With r2SCAN in the unnamed code, we calculate the product of resistivity and mean free path, shear modulus, Drude plasma energy and Poisson's ratio of 6 crystals of the Cu3Au type that contain platinum and list them below.

| crystal | resistivity × mean free path (×10⁻¹⁶ Ω m²) | shear modulus (GPa) | Drude plasma energy (eV) | Poisson's ratio |
|---|---|---|---|---|
| TiPt3 | 35.79 | 119.0 | 2.539 | 0.30 |
| YPt3 | 10.96 | 78.2 | 5.006 | 0.32 |
| InPt3 | 9.63 | 70.6 | 4.999 | 0.35 |
| ZnPt3 | 6.73 | 75.2 | 6.594 | 0.36 |
| Ag3Pt | 10.61 | 36.7 | 7.126 | 0.38 |
| TaPt3 | 8.35 | 73.6 | 4.345 | 0.38 |

Where the Poisson's ratio is higher, the shear modulus tends to be lower. ZnPt3 and InPt3 break the tendency. The Poisson's ratio is higher for ZnPt3 (0.36, against 0.35), while the shear modulus is higher for ZnPt3 (75.2 GPa, against 70.6 GPa).